Computed formation energy, density and effective hole mass for a set of crystals of 5 elements

Using the unnamed code at the r2SCAN level, the formation energy, density and effective hole mass were computed for 12 crystals of 5 elements, and the table below reports them.

```
crystal,formation energy (eV/atom),density (g/cm³),hole mass (mₑ)
ZrHf5Ni3Pt3Ge6 (Pmm2),-0.93,11.2,0.444
Zn2CdHg3Se3S3 (P31m),-0.54,6.4,0.177
Na4Ag3AuTe2Se2 (Fmm2),-0.65,6.0,0.187
Rb2KTaNb2O9 (P3m1),-2.77,6.0,1.698
AlGaCuAgTe4 (I-4),-0.36,5.6,0.191
LuYSc8Ga2N12 (C2/m),-1.75,5.6,0.355
Ga2CuAgTe2S2 (C2),-0.46,5.4,0.251
Al5Ga2InSb4As4 (P1),-0.19,4.5,0.230
Al3Ga2InAs5P (Cm),-0.52,4.4,0.258
Sc3Al3Ga2B4N12 (P3),-1.01,4.0,1.175
Al5InSbAs3P2 (P1),-0.54,3.8,0.317
YNbSiGeS8 (I-4m2),-0.96,3.4,1.101
```

Of the crystals in the table, Al5Ga2InSb4As4 has the highest formation energy, at -0.19 eV/atom, and Rb2KTaNb2O9 the lowest formation energy, at -2.77 eV/atom. For most pairs of crystals in the table, the one whose effective hole mass is larger has the lower formation energy. The comparison between Ga2CuAgTe2S2 and Na4Ag3AuTe2Se2 departs from this pattern, since Ga2CuAgTe2S2 has the larger effective hole mass, 0.251 mₑ against 0.187 mₑ, while its formation energy is higher, -0.46 eV/atom against -0.65 eV/atom. The tendency is broken by Al5Ga2InSb4As4 and Zn2CdHg3Se3S3 as well, since Al5Ga2InSb4As4 has the larger effective hole mass (0.230 mₑ against 0.177 mₑ) while its formation energy, -0.19 eV/atom, is higher than the -0.54 eV/atom of Zn2CdHg3Se3S3. If the crystals that contain indium are taken separately, their 3 values of formation energy average -0.42 eV/atom, whereas the others average -1.05 eV/atom.